A table of calculated minimum direct gap and density for crystals that contain oxygen

We calculated the minimum direct gap and density of 9 crystals that contain oxygen with PBE+D3(BJ), using CP2K, and collected the results in the table below. The column for mean atomic mass followed from the composition alone and did not depend on the calculations.

| crystal | structure | minimum direct gap (eV) | density (g/cm³) | mean atomic mass (u) |
|---|---|---|---|---|
| GaInCdO4 | R3m | 0.59 | 6.48 | 51.56 |
| AlAgO2 | R-3m | 2.93 | 6.23 | 41.71 |
| SrSnO3 | Imma | 1.56 | 6.11 | 50.87 |
| ZnSn5O6 | Pmm2 | 1.63 | 5.77 | 62.91 |
| Te3O4 | Pmmm | 0.60 | 4.67 | 63.83 |
| MgZnO2 | Pmma | 2.22 | 4.39 | 30.42 |
| BaAlBO3F2 | P-62c | 6.34 | 4.36 | 32.64 |
| GeO2 | P3_121 | 3.38 | 4.22 | 34.88 |
| Al2O3 | Ia-3 | 5.50 | 3.82 | 20.39 |

Crystals with a larger minimum direct gap mostly showed a lower density. The tendency did not hold for AlAgO2 compared with Te3O4: with a larger minimum direct gap (2.93 eV against 0.60 eV), AlAgO2 had a higher density, 6.23 g/cm³ against 4.67 g/cm³.